**Calculated volume per atom and shear modulus for crystals of three elements**

The following table gathers the volume per atom and shear modulus of 9 crystals of three elements. All values come from calculations with PET-MAD-S 1.6, carried out in UPET.

| crystal | volume per atom (Å³) | shear modulus (GPa) |
|---|---|---|
| Nb3WC4 (Pm-3m) | 11.088 | 138.54 |
| WMoC (Pca2_1) | 12.429 | 113.82 |
| Si12GeC3 (I-4m2) | 16.090 | 71.28 |
| GaPd3Pb2 (R-3m) | 18.942 | 20.88 |
| Nb12Bi3Sb (Fm-3) | 19.004 | 78.84 |
| In3AsP2 (Pmn2_1) | 26.585 | 28.03 |
| Cs2Pd3S4 (Fmmm) | 26.812 | 11.24 |
| AuSn2Pb2 (Aea2) | 27.801 | 8.71 |
| BaCuTe2 (P4/nmm) | 30.806 | 12.35 |

The volume per atom is largest for BaCuTe2, where it reaches 30.806 Å³, and smallest for Nb3WC4, where it comes to 11.088 Å³. On the whole, crystals with a larger volume per atom tend to have a lower shear modulus, although the trend is not without exceptions. The tendency does not hold for Nb12Bi3Sb and Si12GeC3. With a larger volume per atom (19.004 Å³ against 16.090 Å³), Nb12Bi3Sb still has a higher shear modulus (78.84 GPa against 71.28 GPa). Averaging over the 3 crystals that contain carbon, we obtain a volume per atom of 13.202 Å³, whereas the rest of the table gives 24.992 Å³.